## Computed minimum optical phonon frequency, mean nearest-neighbour distance and Young's modulus for crystals that contain antimony

The entries in the table are the minimum optical phonon frequency, mean nearest-neighbour distance and Young's modulus of 8 crystals that contain antimony, computed with MACE-MPA-0 in MACE.

| crystal | structure | min. optical phonon at Γ (cm⁻¹) | mean nearest-neighbour distance (Å) | Young's modulus (GPa) |
|---|---|---|---|---|
| NbSbO5 | Cc | 105.8 | 1.9360 | 169.9 |
| AlBSbAs | Pmm2 | 85.2 | 2.2578 | 76.9 |
| TaBe2SbAs4 | Pmm2 | 49.5 | 2.3606 | 55.3 |
| Al2GaIn3Sb6 | P-4m2 | 34.5 | 2.7389 | 53.4 |
| In2CdGeSb4 | I-42m | 34.1 | 2.7508 | 42.9 |
| InAgSb2 | P-6m2 | 32.3 | 2.9555 | 24.1 |
| CsNaCd8Sb6 | Pmmm | -57.1 | 3.0602 | 9.3 |
| KSb2 | cubic Laves | -55.1 | 3.4352 | 32.9 |

Of the crystals listed, KSb2 has the largest mean nearest-neighbour distance, 3.4352 Å, and NbSbO5 the smallest, 1.9360 Å. On the whole, the mean nearest-neighbour distance is smaller where the minimum optical phonon frequency is higher. The trend does not hold for KSb2 and CsNaCd8Sb6. With -55.1 cm⁻¹, KSb2 has the higher minimum optical phonon frequency (against -57.1 cm⁻¹ for CsNaCd8Sb6), but its mean nearest-neighbour distance is larger: 3.4352 Å against 3.0602 Å.

A negative entry in this table should not be read as a frequency below zero. By convention it marks an imaginary frequency, and an imaginary frequency tells us that the structure is not stable in this form.